The table below gives the substitution energy and distance to the site's neighbours of 14 oxygen-doped crystals, calculated with SevenNet-0 in SevenNet.

| crystal | crystal structure | defect | substitution energy (eV) | mean distance to neighbours (Å) |
|---|---|---|---|---|
| BaGa2H2 | P-3m1 | O-doped, cell of 30 atoms | −2.892 | 1.88 |
| Ge3N4 | I-43d | O-doped, cell of 28 atoms | −1.650 | 1.95 |
| Al2PN | C222 | O-doped, +0.8% biaxial strain in the (110) plane, cell of 32 atoms | −3.144 | 2.09 |
| SnS2 | – | O-doped, sheet, cell of 36 atoms | −1.400 | 2.17 |
| HfTi4N5 | C2/m | O-doped, cell of 30 atoms | −1.480 | 2.21 |
| TaNb5C6 | R32 | O-doped, cell of 24 atoms | −2.362 | 2.23 |
| HfTaN2 | P-6m2 | O-doped, cell of 36 atoms | −0.513 | 2.30 |
| AlIn5P6 | P-4m2 | O-doped, cell of 24 atoms | −1.012 | 2.32 |
| YSc4N5 | R-3m | O-doped, cell of 30 atoms | −3.143 | 2.32 |
| Hf4BC3 | Pm-3m | O-doped, cell of 32 atoms | −5.197 | 2.32 |
| HfTaC2 | P4/mmm | O-doped, cell of 32 atoms | −2.878 | 2.39 |
| Y3SnC | Pm-3m | O-doped, cell of 35 atoms | −4.451 | 2.45 |
| TaNb3AsP3 | Cm | O-doped, cell of 24 atoms | −0.239 | 2.50 |
| PbF2 | R-3m | O-doped, −3% biaxial strain in the (111) plane, cell of 24 atoms | 2.689 | 2.79 |

At 2.689 eV, the substitution energy of O-doped PbF2 is the highest in the table. The substitution energy of O-doped Hf4BC3, at −5.197 eV, is the lowest. In this table the substitution energy and the distance to the site's neighbours show no clear relation.

The defects are neutral, and their energies are for atoms exchanged with the pure elements.